**Computed Poisson's ratio, elastic constant C12, Young's modulus and longitudinal speed of sound of crystals that contain silver**

We calculated Poisson's ratio, elastic constant C12, Young's modulus and longitudinal speed of sound for 9 crystals that contain silver with PET-MAD-S 1.6 in UPET 0.3.1, and the results are collected in the table below.

| crystal | Poisson's ratio | C12 (GPa) | Young's modulus (GPa) | longitudinal speed of sound (km/s) |
|---|---|---|---|---|
| YAgGe (P-62m) | 0.254 | 44.09 | 123 | 4.55 |
| TiAl2Ag (P4/mmm) | 0.301 | 40.11 | 107 | 5.17 |
| LiAl2AgS4 (I-4) | 0.322 | 41.04 | 58 | 5.29 |
| GaAgTe2 (I-42d) | 0.336 | 40.60 | 45 | 3.40 |
| Ag3SBr (R3) | 0.393 | 34.51 | 25 | 2.81 |
| Ag2HgSnSe4 (I-42m) | 0.399 | 43.16 | 28 | 3.11 |
| AgPdSnSb (P3m1) | 0.415 | 71.72 | 36 | 3.22 |
| InAgCl2 (R-3m) | 0.431 | 28.49 | 14 | 2.88 |
| La2MgTlAg4 (P4/mmm) | 0.445 | 50.19 | 19 | 2.82 |

The elastic constant C12 is highest for AgPdSnSb, at 71.72 GPa, and lowest for InAgCl2, at 28.49 GPa. We could not find any clear link between elastic constant C12 and Young's modulus in these results. Although TiAl2Ag and GaAgTe2 nearly match in elastic constant C12, at 40.11 GPa and 40.60 GPa, they are well apart in Young's modulus, at 107 GPa and 45 GPa.